**Calculated change in volume per atom and distance to the site's neighbours for platinum-doped crystals**

Calculated change in volume per atom and distance to the site's neighbours for 13 platinum-doped crystals (r2SCAN, VASP 6.6.1).

| crystal | crystal structure | defect | change in volume (%) | mean distance to neighbours (Å) |
|---|---|---|---|---|
| Sc2Ni2BiSb | R3m | Pt-doped, cell of 24 atoms | 1.901 | 2.73 |
| ZrNi3 | P6_3/mmc | Pt-doped, cell of 24 atoms | 1.800 | 2.67 |
| WSi2 | P6_222 | Pt-doped, cell of 27 atoms | 1.764 | 2.64 |
| Ta2Ni | I4/mcm | Pt-doped, cell of 24 atoms | 1.755 | 2.66 |
| Ge3N4 | Fd-3m | Pt-doped, cell of 28 atoms | 1.422 | 2.05 |
| RuGe | CsCl type | Pt-doped, cell of 32 atoms | 0.911 | 2.68 |
| CuAu7 | Fm-3m | Pt-doped, cell of 32 atoms | 0.376 | 2.92 |
| Ir | fcc | Pt-doped, cell of 27 atoms | 0.280 | 2.75 |
| V3Ir | Pm-3n | Pt-doped, cell of 32 atoms | 0.220 | 2.68 |
| PdAs2 | Pa-3 | Pt-doped, cell of 24 atoms | -0.112 | 2.51 |
| Ti3Au | Pm-3n | Pt-doped, cell of 32 atoms | -0.418 | 2.81 |
| Cu3Au | Cu3Au type | Pt-doped, cell of 32 atoms | -0.685 | 2.62 |
| CdTe | zinc blende | Pt-doped, cell of 32 atoms | -1.791 | 2.62 |

- Of all entries, Pt-doped Sc2Ni2BiSb shows the largest change in volume per atom (1.901 %) and Pt-doped CdTe the smallest (-1.791 %).
- Between the distance to the site's neighbours and the change in volume per atom there is no clear connection in this set.
- Mean change in volume per atom: 1.819 % for the 3 crystals that contain nickel, 0.197 % for the rest.